## Table of outward shift of the neighbours, maximum shift of a host atom and density of states near the Fermi level for point defects in crystals that contain selenium

The table lists outward shift of the neighbours, maximum shift of a host atom and density of states near the Fermi level for 12 point defects in crystals that contain selenium, all calculated with PBE+D3(BJ) in VASP.

```
crystal      crystal structure                                                                        defect  mean outward shift of neighbours (Å)  max. shift of a host atom (Å)  DOS within 0.4 eV of the Fermi level (states/eV per atom)
VWMo2Se8                 P-6m2                                                  Mo vacancy, cell of 35 atoms                                 -0.03                          0.053                                                        0.4
TaMoSe4                  P-6m2       Mo vacancy, −0.75% biaxial strain in the (0001) plane, cell of 23 atoms                                 -0.03                          0.036                                                        0.7
Pt4Te2Se3S3                 Pm                                    Se vacancy (site 2 of 3), cell of 23 atoms                                 -0.02                          0.089                                                        0.3
NbMo3Se3S5                P3m1                                    Se vacancy (site 1 of 3), cell of 35 atoms                                 -0.01                          0.070                                                        0.2
TaMoSe2S2                 P3m1                                                  Ta vacancy, cell of 23 atoms                                  0.03                          0.138                                                        0.3
NbW3SeS7                  P3m1                              Se-on-S antisite (site 2 of 7), cell of 36 atoms                                  0.04                          0.043                                                        0.2
HfTeSe                    P3m1                                    Se vacancy (site 3 of 3), cell of 35 atoms                                  0.04                          0.040                                                        0.3
ZrTiTe2Se2                P2/m  Zr-on-Ti antisite, −0.8% biaxial strain in the (001) plane, cell of 24 atoms                                  0.09                          0.098                                                        0.3
TiSnSe4                  P-3m1                                           Sn-on-Ti antisite, cell of 24 atoms                                  0.12                          0.126                                                        0.3
Pt2TeSe3                 P-3m1                             Se-on-Pt antisite (site 1 of 3), cell of 36 atoms                                  0.15                          0.155                                                        0.3
Pt4Te4Se3S                P3m1                             Se-on-Pt antisite (site 1 of 4), cell of 36 atoms                                  0.16                          0.195                                                        0.4
TiMoSe2S2                 P3m1                                    S vacancy (next to 3 Ti), cell of 23 atoms                                  0.25                          0.586                                                        0.3
```

A mean outward shift of the neighbours of 0.15 Å was found for the 3 crystals that contain titanium, and of 0.04 Å for the others. On the whole, a larger outward shift of the neighbours went with a larger maximum shift of a host atom in this table. The Se vacancy in HfTeSe and the Se vacancy in Pt4Te2Se3S3 did not fit the tendency. The Se vacancy in HfTeSe had the larger outward shift of the neighbours, 0.04 Å against -0.02 Å, and still the smaller maximum shift of a host atom, 0.040 Å against 0.089 Å.